For each of 10 crystals that contain zinc, the table gives the mean nearest-neighbour distance, elastic constant C12, minimum optical phonon frequency and elastic constant C11 as calculated with PET-OMAD-S in UPET.

<table>
<tr><th>crystal</th><th>structure</th><th>mean nearest-neighbour distance (Å)</th><th>C12 (GPa)</th><th>min. optical phonon at Γ (cm⁻¹)</th><th>C11 (GPa)</th></tr>
<tr><td>RbZnF3</td><td>cubic perovskite</td><td>2.2240</td><td>53</td><td>116</td><td>127.4</td></tr>
<tr><td>Zn2Pb</td><td>antifluorite</td><td>2.8104</td><td>52</td><td>100</td><td>45.6</td></tr>
<tr><td>ZnGa2Pt</td><td>P-3m1</td><td>2.5399</td><td>79</td><td>84</td><td>74.3</td></tr>
<tr><td>SrZnAsF</td><td>P4/nmm</td><td>2.5094</td><td>26</td><td>73</td><td>123.5</td></tr>
<tr><td>CaZn2Ga2</td><td>P4/nmm</td><td>2.6229</td><td>32</td><td>64</td><td>91.3</td></tr>
<tr><td>Zn2SiSnSb4</td><td>I-4</td><td>2.6311</td><td>40</td><td>50</td><td>72.9</td></tr>
<tr><td>ZnTe</td><td>wurtzite</td><td>2.6292</td><td>37</td><td>42</td><td>81.7</td></tr>
<tr><td>Zn6HgTe7</td><td>R3m</td><td>2.6408</td><td>33</td><td>17</td><td>77.9</td></tr>
<tr><td>LiZnH2</td><td>P4/mmm</td><td>1.9092</td><td>62</td><td>−35</td><td>101.2</td></tr>
<tr><td>ZnHgS2</td><td>P4/mmm</td><td>2.6200</td><td>63</td><td>−65</td><td>128.0</td></tr>
</table>

The mean nearest-neighbour distance ranges from 1.9092 Å for LiZnH2 to 2.8104 Å for Zn2Pb. Crystals with a higher elastic constant C11 tend to have a smaller mean nearest-neighbour distance. ZnHgS2 is an exception: its elastic constant C11 is higher than that of LiZnH2 (128.0 GPa against 101.2 GPa), yet its mean nearest-neighbour distance is larger (2.6200 Å against 1.9092 Å). CaZn2Ga2 and ZnGa2Pt likewise break the trend. The elastic constant C11 of CaZn2Ga2 is higher, at 91.3 GPa compared with 74.3 GPa, whereas its mean nearest-neighbour distance is larger: 2.6229 Å against 2.5399 Å for ZnGa2Pt. A negative entry in the phonon table stands for an imaginary frequency and shows that the structure is not stable in this form.